Computed degree of spin polarisation near the Fermi level, formation energy and maximum atomic spin moment for crystals that contain cobalt

All entries are calculated values: the degree of spin polarisation near the Fermi level, formation energy and maximum atomic spin moment of 7 crystals that contain cobalt, computed with PBEsol using GPAW.

| crystal | structure | degree of spin polarisation (%) | formation energy (eV/atom) | max. spin moment of an atom (μB) |
|---|---|---|---|---|
| Co2NiCu | Cm | 69.2 | 0.0829 | 1.655 |
| Co2Ag | I4/mmm | 59.2 | 0.2737 | 1.660 |
| Co7W | P4/mmm | 57.5 | −0.0021 | 1.864 |
| Fe3CoNi3 | Cm | 54.7 | 0.0056 | 2.518 |
| CoAg | P3m1 | 46.1 | 0.2595 | 1.730 |
| Mn3Co5 | Im-3m | 4.2 | 0.0674 | 2.660 |
| Fe3Co | R-3m | 0.8 | −0.0045 | 2.402 |

- Degree of spin polarisation near the Fermi level and maximum atomic spin moment are negatively correlated in this set: crystals whose degree of spin polarisation near the Fermi level is higher mostly have a smaller maximum atomic spin moment.
- One exception concerns Co7W and CoAg. The degree of spin polarisation near the Fermi level is higher for Co7W (57.5 %) than for CoAg (46.1 %), whereas the maximum atomic spin moment is larger for Co7W (1.864 μB) than for CoAg (1.730 μB).
- The largest maximum atomic spin moment in the table belongs to Mn3Co5 (2.660 μB), the smallest maximum atomic spin moment to Co2NiCu (1.655 μB).